This table lists the mean nearest-neighbour distance, density of states near the Fermi level and density of 8 crystals of space group I4/mmm. All values were calculated with PBE in Quantum ESPRESSO.

| crystal | mean nearest-neighbour distance (Å) | DOS within 0.2 eV of the Fermi level (states/eV per atom) | density (g/cm³) |
|---|---|---|---|
| TiAg3 | 2.8698 | 1.0 | 8.867 |
| CaNi2P2 | 2.4304 | 0.5 | 5.064 |
| YOs2Si2 | 2.5574 | 0.6 | 10.359 |
| Co2PtSi6 | 2.3356 | 0.3 | 6.405 |
| CaNi2Si2 | 2.4674 | 0.6 | 4.594 |
| NaLaBi | 3.2958 | 0.7 | 5.604 |
| CrHg2O4 | 2.0759 | 0.3 | 9.379 |
| Hf2Cu | 2.8493 | 0.5 | 12.336 |

In this set, NaLaBi has the largest mean nearest-neighbour distance: 3.2958 Å. CrHg2O4 lies at the other end, with 2.0759 Å. There is a trend here. As the density of states near the Fermi level goes up, the mean nearest-neighbour distance tends to go up too. Expect some exceptions. The trend does not hold for every pair. Compare CaNi2Si2 with Hf2Cu. The density of states near the Fermi level of CaNi2Si2 is 0.6 states/eV per atom, that of Hf2Cu is 0.5 states/eV per atom. But the mean nearest-neighbour distance of CaNi2Si2 is smaller, at 2.4674 Å against 2.8493 Å.